### Films with (010) faces compared by surface energy and mean nearest-neighbour distance

Here we compare surface energy and mean nearest-neighbour distance for 13 films with (010) faces. The values come from calculations with r2SCAN, run in the unnamed code.

```
crystal          crystal structure    film  surface energy (J/m²)  mean nearest-neighbour distance (Å)
CN(010)                       Pnnm  15.8 Å                   2.26                                1.415
VCoSi(010)                    Pnma   3.5 Å                   2.71                                2.197
VCrAs2(010)                 Pmc2_1   6.2 Å                   2.27                                2.353
Al2GaAsP2(010)                Imm2   9.8 Å                   0.94                                2.361
MoAs2(010)                    C2/m   8.2 Å                   1.48                                2.544
Al2Ru(010)                    Fddd  12.0 Å                   2.59                                2.550
TaWSi4(010)                   Cmmm  12.0 Å                   2.30                                2.552
TaW3Mo(010)                   Fmm2   4.5 Å                   3.17                                2.601
LaAs2(010)                  P2_1/c  10.2 Å                   0.78                                2.653
SiSn2Pb(010)                P2_1/m   6.7 Å                   0.65                                2.701
SnPb4Te2S3(010)               I4mm   6.2 Å                   0.09                                2.776
AuPdSn8(010)                  C222  17.3 Å                   0.42                                2.789
TlAgTe(010)                   Pnma   7.3 Å                   0.26                                2.907
```

Look at mean nearest-neighbour distance and surface energy side by side. A larger mean nearest-neighbour distance usually comes with a lower surface energy. Take TaW3Mo(010) and CN(010). TaW3Mo(010) has the larger mean nearest-neighbour distance, 2.601 Å against 1.415 Å. But its surface energy is higher, 3.17 J/m² against 2.26 J/m². TaWSi4(010) and Al2GaAsP2(010) also break the pattern. TaWSi4(010) has the larger mean nearest-neighbour distance, 2.552 Å against 2.361 Å. Yet its surface energy is higher: 2.30 J/m² against 0.94 J/m². By mean nearest-neighbour distance, VCrAs2(010) and Al2GaAsP2(010) are almost equal (2.353 Å and 2.361 Å). By surface energy, they are not: 2.27 J/m² against 0.94 J/m².